Crystals of space group Pnma: density and volume per atom

Calculated values of density and volume per atom are tabulated for 15 crystals of space group Pnma. The method is PET-OMAD-S+D3(BJ) and the program UPET 0.3.1. The mean atomic mass is not a calculated result. It follows from the formula.

| crystal | density (g/cm³) | mean atomic mass (u) | volume per atom (Å³) |
|---|---|---|---|
| AlHO2 | 3.47 | 15.00 | 7.184 |
| ScHO2 | 3.44 | 19.49 | 9.421 |
| TiSO5 | 2.80 | 22.85 | 13.546 |
| GaHO2 | 5.32 | 25.68 | 8.021 |
| ZnSO4 | 4.00 | 26.91 | 11.177 |
| YHO2 | 4.41 | 30.48 | 11.474 |
| SrSnS3 | 4.74 | 60.50 | 21.216 |
| BiF3 | 8.44 | 66.49 | 13.085 |
| BaCl2 | 4.23 | 69.41 | 27.235 |
| BaZn2As2 | 6.44 | 83.59 | 21.538 |
| CuSbSe2 | 6.52 | 85.81 | 21.863 |
| BiClO | 7.89 | 86.81 | 18.280 |
| CuSbTe2 | 6.88 | 110.13 | 26.563 |
| CsPbBr3 | 5.62 | 115.96 | 34.267 |
| WTeSe | 10.21 | 130.14 | 21.170 |

On the whole, the mean atomic mass is higher where the density is higher. Compare BiF3 with CsPbBr3: the density is 8.44 g/cm³ and 5.62 g/cm³ respectively, so BiF3 has the higher density, yet its mean atomic mass is lower (66.49 u against 115.96 u). Density is mass per volume, and here the volume decides it: 34.267 Å³ per atom in CsPbBr3 against 13.085 Å³ in BiF3. Hence CsPbBr3 is less dense despite its heavier atoms. Splitting the table, the 3 crystals that contain sulfur average 3.85 g/cm³ in density, while the others average 6.07 g/cm³.